## Log entry, films with (110) faces: minimum direct gap, electron affinity, ionisation energy and surface energy

For this entry we calculated the minimum direct gap, electron affinity, ionisation energy and surface energy of 11 films with (110) faces, using PBEsol as implemented in VASP.

| crystal | crystal structure | film | minimum direct gap (eV) | electron affinity (eV) | ionisation energy (eV) | surface energy (J/m²) |
|---|---|---|---|---|---|---|
| Pb4TeSe2S(110) | P4mm | 9.2 Å | 0.527 | 3.9 | 4.387 | 0.3 |
| GaAlN2(110) | P4/mmm | 10.3 Å | 1.393 | 3.7 | 4.391 | 1.2 |
| ZnS(110) | zinc blende | 13.3 Å | 2.324 | 3.7 | 6.019 | 0.5 |
| ZnCdTe2(110) | I-42d | 6.7 Å | 1.649 | 3.7 | 5.258 | 0.3 |
| GaCuS2(110) | I-42d | 3.8 Å | 2.242 | 3.5 | 5.789 | 0.4 |
| Sc2AlGaN4(110) | P4/mmm | 10.8 Å | 0.419 | 3.4 | 3.804 | 1.1 |
| Sc2GaN3(110) | I4/mmm | 6.6 Å | 1.239 | 2.7 | 3.921 | 1.1 |
| Y2Sc2InN5(110) | I4mm | 4.7 Å | 0.626 | 2.6 | 3.206 | 1.0 |
| LaTaO4(110) | Cmc2_1 | 7.6 Å | 3.897 | 1.9 | 5.813 | 1.0 |
| Na3BrCl2(110) | I4/mmm | 5.7 Å | 4.802 | 1.9 | 6.698 | 0.1 |
| BaSrO2(110) | P4/mmm | 5.4 Å | 1.724 | 1.1 | 2.864 | 0.4 |

On the whole, the ionisation energy goes up as the minimum direct gap goes up. Expect some exceptions. An exception to watch for is BaSrO2(110). Its minimum direct gap of 1.724 eV is above the 0.527 eV of Pb4TeSe2S(110), and still its ionisation energy (2.864 eV) is lower than that of Pb4TeSe2S(110) (4.387 eV). The largest minimum direct gap belongs to Na3BrCl2(110), with 4.802 eV, and the smallest minimum direct gap to Sc2AlGaN4(110), with 0.419 eV.